## Crystals of three elements: Young's modulus and maximum zone-centre phonon frequency without LO shift

We ran r2SCAN+D3(BJ)-ATM calculations in the unnamed code for 10 crystals of three elements and report their Young's modulus and maximum zone-centre phonon frequency without LO shift in the following table.

| crystal | Young's modulus (GPa) | max. phonon at Γ, no LO shift (cm⁻¹) |
|---|---|---|
| Au2BrF (I4_1md) | 15 | 399.07 |
| Si3SnO8 (Immm) | 410 | 950.99 |
| TiAl2Ag (P4/mmm) | 146 | 304.13 |
| In2SbP (P-4m2) | 70 | 283.76 |
| TaNbN2 (P-6m2) | 564 | 673.93 |
| Sc4InN5 (I4/m) | 363 | 566.24 |
| LiAuO (I4/mmm) | 72 | 582.59 |
| GeSeS (P3m1) | 58 | 364.43 |
| Al2PN (R3m) | 171 | 664.33 |
| TaPO4 (Cmcm) | 239 | 1082.33 |

In most cases, the crystal with the higher maximum zone-centre phonon frequency without LO shift also has the higher Young's modulus. Against the tendency, the Young's modulus of Au2BrF is lower than that of TiAl2Ag (15 GPa against 146 GPa), even though Au2BrF has the higher maximum zone-centre phonon frequency without LO shift (399.07 cm⁻¹ against 304.13 cm⁻¹).